### Computed density and maximum zone-centre phonon frequency without LO shift across crystals of space group C222

In this experiment the density and maximum zone-centre phonon frequency without LO shift of 10 crystals of space group C222 were computed with SevenNet-l3i5, and SevenNet was used for all runs. The table collects the results.

```
crystal	density (g/cm³)	max. phonon at Γ, no LO shift (cm⁻¹)
AuBi8Sb	10.3	91
In8CdPd	7.3	141
GaAlSb2	5.9	211
ZrTi3Se8	5.2	256
ZrTi3S8	3.3	419
Ti3NbO8	4.1	659
ZrHfNb2O8	5.7	732
ZrTi2MoO8	4.3	741
Ti2SnO6	2.7	944
TiC2O6	2.7	1261
```

In most pairs of crystals, the one with the higher density has the lower maximum zone-centre phonon frequency without LO shift. The density of ZrHfNb2O8 is higher than that of ZrTi3S8, 5.7 g/cm³ compared with 3.3 g/cm³, and still its maximum zone-centre phonon frequency without LO shift is higher: 732 cm⁻¹ for ZrHfNb2O8, 419 cm⁻¹ for ZrTi3S8. Averaged over the 6 crystals that contain titanium, the density is 3.7 g/cm³, and over the remaining ones it is 7.3 g/cm³.